**Calculated effective hole mass, band gap and volume per atom for crystals that contain yttrium**

I ran 16 crystals that contain yttrium through VASP at the r2SCAN level. The table gives their effective hole mass, band gap and volume per atom. I didn't calculate the mean atomic mass. It's taken from the formula of each crystal.

```
crystal           hole mass (mₑ)  mean atomic mass (u)  band gap (eV)  volume per atom (Å³)
YCO (C2/m)                  2.13                  39.0          3.441                  14.2
La3Y3Nb2O14 (Pm)            1.98                  49.7          3.396                  14.0
YScGa2N4 (I-4)              1.92                  41.2          2.924                  13.7
Y2AlBN4 (Cm)                1.85                  34.0          2.166                  13.2
Y2O3 (P2_1/m)               1.24                  45.2          3.341                  13.7
Y2GaInO6 (P-6m2)            1.24                  45.8          2.839                  13.3
YAlO3 (P6_3/mmc)            1.22                  32.8          4.367                  11.7
Y3Au3Sb4 (I-43d)            0.80                 134.5          0.788                  24.3
YScAlInN4 (Cm)              0.68                  41.5          1.859                  12.1
Y2Br3N (Ibam)               0.67                  71.9          3.385                  24.4
YSc2InN4 (Cm)               0.66                  43.7          1.372                  12.6
YIn4N5 (I4/m)               0.57                  61.8          0.925                  13.1
Y2Se3 (R-3c)                0.51                  82.9          2.411                  28.9
YGa2N3 (C2/c)               0.48                  45.1          2.124                  11.4
YAl3N4 (Pm-3m)              0.44                  28.2          2.208                  10.3
YSc2AlN4 (C2/m)             0.42                  32.7          0.766                  11.6
```

Of all these crystals, Y2Se3 has the largest volume per atom and YAl3N4 the smallest. The values are 28.9 Å³ and 10.3 Å³. There is a rough trend. A higher mean atomic mass mostly comes with a larger volume per atom.

YCO and YIn4N5 are a counterexample. With 61.8 u against 39.0 u, YIn4N5 has the higher mean atomic mass. But its volume per atom is smaller: 13.1 Å³, against 14.2 Å³ for YCO. YGa2N3 does not follow the tendency either, compared with Y2AlBN4. Its mean atomic mass is higher, at 45.1 u against 34.0 u. Its volume per atom is smaller, though, at 11.4 Å³ against 13.2 Å³. The 5 crystals that contain aluminium have a mean volume per atom of 11.8 Å³. The others average 16.7 Å³.